For 6 films that contain sulfur, the work function, mean nearest-neighbour distance and surface energy were calculated with PBEsol, using CP2K, and are listed in the table.

| crystal | crystal structure | film | work function (eV) | mean nearest-neighbour distance (Å) | surface energy (J/m²) |
|---|---|---|---|---|---|
| KPtS6I(11-20) | P312 | 9.2 Å | 4.98 | 2.3696 | 0.15 |
| Cu2GeSe2S(010) | Imm2 | 11.5 Å | 4.99 | 2.2847 | 0.34 |
| TlCu2S2(101) | I4/mmm | 7.1 Å | 5.40 | 2.4206 | 0.45 |
| SnPbTeS(100) | Pmmn | 6.5 Å | 4.10 | 2.8714 | 0.53 |
| PbS(110) | rock salt | 10.6 Å | 4.16 | 2.8628 | 0.59 |
| Rh2S3(0001) | R-3c | 5.3 Å | 5.11 | 2.2248 | 1.21 |

The largest work function in the table belongs to TlCu2S2(101), at 5.40 eV, and the smallest to SnPbTeS(100), at 4.10 eV. Crystals with a larger work function tend to have a smaller mean nearest-neighbour distance. Compare TlCu2S2(101) with Cu2GeSe2S(010): the work function is 5.40 eV for TlCu2S2(101) and 4.99 eV for Cu2GeSe2S(010), so TlCu2S2(101) has the larger work function. Its mean nearest-neighbour distance, however, is larger, 2.4206 Å against 2.2847 Å.